## Computed density of states near the Fermi level and mean nearest-neighbour distance for crystals that contain tin

Table 1 lists the density of states near the Fermi level and mean nearest-neighbour distance of 11 crystals that contain tin, calculated at the PBEsol level with VASP. The mean atomic mass is not a calculated quantity but follows directly from the chemical formula.

| crystal | mean atomic mass (u) | DOS within 0.2 eV of the Fermi level (states/eV per atom) | mean nearest-neighbour distance (Å) |
|---|---|---|---|
| TaRu2Sn (Heusler) | 125 | 1.145 | 2.7359 |
| NbSi2SnC2 (P3m1) | 49 | 0.685 | 2.0264 |
| ZnSnTe2 (I4/mcm) | 110 | 0.450 | 3.0406 |
| Au3Pd3Sn2 (Pmm2) | 143 | 0.404 | 2.8183 |
| Si2Sn (P-3m1) | 58 | 0.312 | 2.4505 |
| SiSnPb (P3m1) | 118 | 0.286 | 2.7170 |
| CuAgSn (I4mm) | 97 | 0.283 | 2.7425 |
| Cd2SnTe3 (I4/mmm) | 121 | 0.279 | 3.0146 |
| Ag6SnSb (Pmm2) | 111 | 0.235 | 2.9173 |
| ZnSnTeC (R3m) | 81 | 0.124 | 2.2098 |
| HfSnNO (R3m) | 82 | 0.123 | 2.2590 |

Among the crystals listed, the largest mean nearest-neighbour distance is found for ZnSnTe2, at 3.0406 Å, while NbSi2SnC2 has the smallest, at 2.0264 Å. Across the table, mean nearest-neighbour distance and mean atomic mass broadly rise together. One departure from this trend involves ZnSnTe2 and TaRu2Sn: although the mean nearest-neighbour distance of ZnSnTe2 is larger (3.0406 Å versus 2.7359 Å), its mean atomic mass, 110 u, is lower than that of TaRu2Sn, 125 u.